### Calculated mean nearest-neighbour distance and Debye temperature for crystals of space group Pmc2_1

Here we turn to 10 crystals of space group Pmc2_1. Their mean nearest-neighbour distance and Debye temperature, as calculated with MACE-MPA-0 in MACE, are listed in the table that follows.

| crystal | mean nearest-neighbour distance (Å) | elastic Debye temperature (K) |
|---|---|---|
| NbWSi2 | 2.5045 | 376 |
| TiTaSi2 | 2.4813 | 464 |
| PdPt3Si4 | 2.4331 | 329 |
| PdIrSi2 | 2.4324 | 369 |
| VIrSi2 | 2.3468 | 282 |
| CoIrSi2 | 2.3159 | 419 |
| ZrHfSiC | 2.3085 | 413 |
| CoPdSi2 | 2.3022 | 448 |
| Mg2AgBiO4 | 2.0826 | 262 |
| Zn3WN4 | 1.8948 | 333 |

Of the crystals in the table, NbWSi2 has the largest mean nearest-neighbour distance, 2.5045 Å, and Zn3WN4 the smallest, 1.8948 Å. Setting the Debye temperature beside the mean nearest-neighbour distance, we see no recognizable trend in the values of this table. The crystals PdPt3Si4 and Zn3WN4 have nearly the same Debye temperature, 329 K and 333 K, yet their mean nearest-neighbour distance differs clearly, at 2.4331 Å for PdPt3Si4 and 1.8948 Å for Zn3WN4.